## Worked example: formation energy and density for crystals of two elements

Each row of the table is one of 7 crystals of two elements. The columns give formation energy and density, calculated with r2SCAN+rVV10 and the unnamed program.

```
crystal,structure,formation energy (eV/atom),density (g/cm³)
Fe2Ni,antifluorite,0.43,6.970
WO2,R3m,-2.09,10.588
Ni2Mo,Immm,-0.04,9.912
In2Rh,P4/mmm,-0.41,8.824
CO2,Pa-3,-1.41,1.814
Ge3N4,P6_3/m,-0.23,5.298
NiO2,CdI2 type,-0.93,5.221
```

Of all the crystals, WO2 has the highest density, with 10.588 g/cm³. At the other end stands CO2, with 1.814 g/cm³. Sorting by the density does not put the formation energy in any clear order. The two quantities appear unrelated here.